# Results for films with (001) faces, electron affinity, band gap and surface energy

The table lists electron affinity, band gap and surface energy for 12 films with (001) faces, all calculated with PBE in ABINIT.

| crystal | crystal structure | film | electron affinity (eV) | band gap (eV) | surface energy (J/m²) |
|---|---|---|---|---|---|
| AgBr(001) | rock salt | 8.8 Å | 4.6 | 0.917 | 0.12 |
| TaNO(001) | P2_1/c | 5.1 Å | 4.6 | 1.861 | 1.32 |
| GaN(001) | rock salt | 8.5 Å | 4.4 | 0.239 | 0.83 |
| Hg(001) | bcc | 7.6 Å | 4.0 | 1.384 | 0.08 |
| TlI(001) | rock salt | 10.7 Å | 2.9 | 2.431 | 0.07 |
| LiAlO2(001) | P4_12_12 | 6.3 Å | 2.5 | 3.822 | 1.54 |
| YTaO4(001) | P2_1/c | 3.8 Å | 2.1 | 3.989 | 0.78 |
| KBr(001) | rock salt | 6.7 Å | 1.6 | 4.324 | 0.10 |
| Cs2CdF4(001) | I4/mmm | 22.3 Å | 1.5 | 4.050 | 0.11 |
| KF(001) | rock salt | 8.1 Å | 0.9 | 5.125 | 0.18 |
| RbF(001) | rock salt | 11.5 Å | 0.8 | 4.817 | 0.14 |
| RbH(001) | rock salt | 12.1 Å | 0.8 | 2.751 | 0.11 |

Range of band gap: from 0.239 eV for GaN(001) up to 5.125 eV for KF(001). On the whole, band gap and electron affinity move in opposite directions. Where the band gap is larger, the electron affinity is mostly smaller. Not every pair follows the tendency. The band gap of KBr(001) is larger than that of RbH(001) (4.324 eV versus 2.751 eV), while its electron affinity of 1.6 eV is larger than the 0.8 eV of RbH(001). Among the 3 crystals that contain fluorine, the mean band gap comes to 4.664 eV, while the others have a mean of 2.413 eV.